Density, maximum zone-centre phonon frequency without LO shift and elastic constant C44 of crystals of four elements

This table lists 9 crystals of four elements. For each one it gives the density, maximum zone-centre phonon frequency without LO shift and elastic constant C44. All values were calculated with r2SCAN in the unnamed code.

```
crystal,density (g/cm³),"max. phonon at Γ, no LO shift (cm⁻¹)",C44 (GPa)
NbWSi3Ge (P4mm),8.3,415,199.3
Zr2HfTiN4 (P4/mmm),8.5,546,134.6
Li2LuInO4 (I-4m2),6.7,540,74.7
Zn3TeSeS (P3m1),5.1,326,24.6
Mn2FeP6C6 (P-31m),2.8,1414,21.4
AlGaAg2Se4 (I-4),5.3,349,21.0
Cs2AlCuBr6 (Fm-3m),4.7,244,19.5
ZnSnPF (P4/mmm),5.2,373,18.2
Mg2Cd2TeSe3 (P3m1),4.5,311,13.1
```

The elastic constant C44 runs from 13.1 GPa for Mg2Cd2TeSe3 up to 199.3 GPa for NbWSi3Ge. Now compare the elastic constant C44 with the density. A higher elastic constant C44 mostly comes with a higher density. Here's an exception. The elastic constant C44 of Mn2FeP6C6, 21.4 GPa, is higher than the 18.2 GPa of ZnSnPF. Even so, the density of Mn2FeP6C6 is lower: 2.8 g/cm³, where ZnSnPF has 5.2 g/cm³. The elastic constant C44 of Mn2FeP6C6 is 21.4 GPa. For AlGaAg2Se4 it's 21.0 GPa. Almost the same. But the density is 2.8 g/cm³ for one and 5.3 g/cm³ for the other.